For 9 films that contain silicon, the ionisation energy, electron affinity and surface energy were computed with GPAW 26.7.0 using PBEsol. The values are collected in the table below.

```
crystal         crystal structure    film  ionisation energy (eV)  electron affinity (eV)  surface energy (J/m²)
SiGeO4(100)                Pmn2_1   8.4 Å                     6.9                   5.816                    2.3
TaSi2C3(11-20)               P3m1   6.3 Å                     4.4                   4.200                    2.3
SiSnC2(11-20)                 R3m   8.3 Å                     4.8                   4.731                    2.1
SnSiO4(100)                Pmn2_1   4.4 Å                     6.9                   6.814                    1.8
Si2GeC(100)                Pmn2_1   8.5 Å                     4.8                   4.510                    1.2
CaMgSi(001)                  Pnma  12.4 Å                     2.6                   2.527                    1.0
Si7C(11-20)                  P3m1   9.1 Å                     4.9                   4.519                    0.8
Sr2Si(110)                   Pnma   8.6 Å                     2.5                   2.504                    0.6
ZnSiS3(010)                    Cc  16.7 Å                     6.0                   4.310                    0.5
```

- Crystals with a higher ionisation energy tend to have a larger electron affinity as well.
- The tendency is not without exceptions. Thus ZnSiS3(010) has a higher ionisation energy than SiSnC2(11-20) (6.0 eV against 4.8 eV), yet its electron affinity is smaller: 4.310 eV compared with 4.731 eV.
- No crystal in the table exceeds SnSiO4(100) in electron affinity (6.814 eV), and none falls below Sr2Si(110) (2.504 eV).